I calculated the density, volume per atom and band gap of 12 crystals of space group P-4m2 with revPBE, running SIESTA, and set out the values in the table below. The mean atomic mass is derived from the formula of each crystal and not from the calculations.

\begin{tabular}{lrrrr}
\hline
crystal & mean atomic mass (u) & density (g/cm³) & volume per atom (Å³) & band gap (eV) \\
\hline
ZnCuO2 & 40 & 5.4 & 12.4 & 0.0 \\
HgCdSe2 & 118 & 6.2 & 31.5 & 0.0 \\
SiGe2Sn & 73 & 4.5 & 26.8 & 0.0 \\
HfTiO4 & 48 & 7.3 & 11.0 & 2.3 \\
HfTaO4 & 71 & 10.4 & 11.2 & 0.0 \\
GaSbP2 & 63 & 3.9 & 26.7 & 0.0 \\
GaAlSb2 & 85 & 4.5 & 31.1 & 0.3 \\
Si2GeC & 35 & 3.7 & 15.8 & 0.0 \\
CuAgCl2 & 61 & 4.1 & 24.4 & 0.6 \\
ZnSiP2 & 39 & 3.2 & 19.9 & 0.8 \\
HfMoN2F2 & 57 & 8.3 & 11.4 & 0.1 \\
Na4Tl3Cd & 102 & 5.9 & 28.6 & 0.0 \\
\hline
\end{tabular}

On the whole, crystals with a larger volume per atom also have a higher mean atomic mass, although the rule is not without exceptions. Consider ZnSiP2 and HfTaO4. The volume per atom is 19.9 Å³ for ZnSiP2 and 11.2 Å³ for HfTaO4, so ZnSiP2 has the larger volume per atom. Its mean atomic mass, however, is lower: 39 u, as against 71 u. Band gaps calculated with revPBE are usually smaller than measured ones.